Calculated mean nearest-neighbour distances of crystals that contain barium

Listed are 7 crystals that contain barium and their mean nearest-neighbour distances. The calculations used SevenNet-0 and were carried out in SevenNet 0.13.0. Unlike the other columns, the mean atomic mass needs no calculation. The formula fixes it.

| crystal | structure | mean nearest-neighbour distance (Å) | mean atomic mass (u) |
|---|---|---|---|
| Ba2Na4SrCaBi4 | C2/m | 3.26 | 110.85 |
| BaCrSb2 | I4/mmm | 2.99 | 108.21 |
| Ba6Sr6Pb4S3O | Fmm2 | 2.98 | 114.53 |
| BaSrSnO4 | Cmc2_1 | 2.22 | 58.24 |
| Ba2ScTaO6 | P4/mmm | 2.19 | 59.66 |
| BaTiO3 | cubic perovskite | 2.18 | 46.64 |
| BaCaTi2O6 | Imm2 | 2.02 | 36.91 |

Among these crystals, Ba2Na4SrCaBi4 has the largest mean nearest-neighbour distance (3.26 Å) and BaCaTi2O6 the smallest mean nearest-neighbour distance (2.02 Å). There is a broad trend in the table. A larger mean nearest-neighbour distance tends to go with a higher mean atomic mass, though not in every case. Not every crystal fits. Ba2Na4SrCaBi4 has the larger mean nearest-neighbour distance (3.26 Å, against 2.98 Å for Ba6Sr6Pb4S3O) but the lower mean atomic mass (110.85 u, against 114.53 u).

These are calculated crystals, and the calculations do not show that all of them can be made. Some have never existed outside of paper.